## Maximum atomic spin moments for crystals of four elements

This page gathers maximum atomic spin moments for 16 crystals of four elements. None of these numbers are measured. They come from r2SCAN calculations run in VASP. All structures used here were first relaxed with PBE+U. Unlike the other columns, the mean atomic mass is taken from the formula and not from the calculations.

```
crystal       structure  mean atomic mass (u)  max. spin moment of an atom (μB)
BaMnIn4O8          Imm2                 55.68                               4.6
Mn3Cr4O6F6        I-43m                 30.67                               4.5
MnZnCr3O8        P6_3mc                 31.10                               4.2
Fe3CuO2F6        P2_1/c                 31.42                               4.1
Fe2Ni2Bi2O9      P2_1/c                 52.74                               4.0
CrWO3F2          P2_1/m                 45.98                               3.7
Co2Ge4Pb3O14         P1                 54.52                               2.9
ZnCrAgF6         P4_2nm                 37.69                               2.9
RbCrSe2O6        P6_3mc                 39.14                               2.9
CsCrNiF6           Imma                 39.73                               2.9
K4CoSi2O7           P-1                 27.39                               2.6
Na2Ni2O3F2           C2                 27.71                               1.8
BaNb2Ni2O9       Cmc2_1                 41.75                               1.2
V2BiSbO8           Imm2                 46.72                               1.1
Sr5Ni2BiO10      I4/mmm                 51.36                               0.9
BaNaV2O6         P4/mmm                 35.82                               0.6
```

- The maximum atomic spin moment ranges from 0.6 μB for BaNaV2O6 up to 4.6 μB for BaMnIn4O8.
- Knowing the maximum atomic spin moment of one of these crystals tells you little about its mean atomic mass.
- The mean maximum atomic spin moment is 4.4 μB for the 3 crystals that contain manganese and 2.4 μB for all others.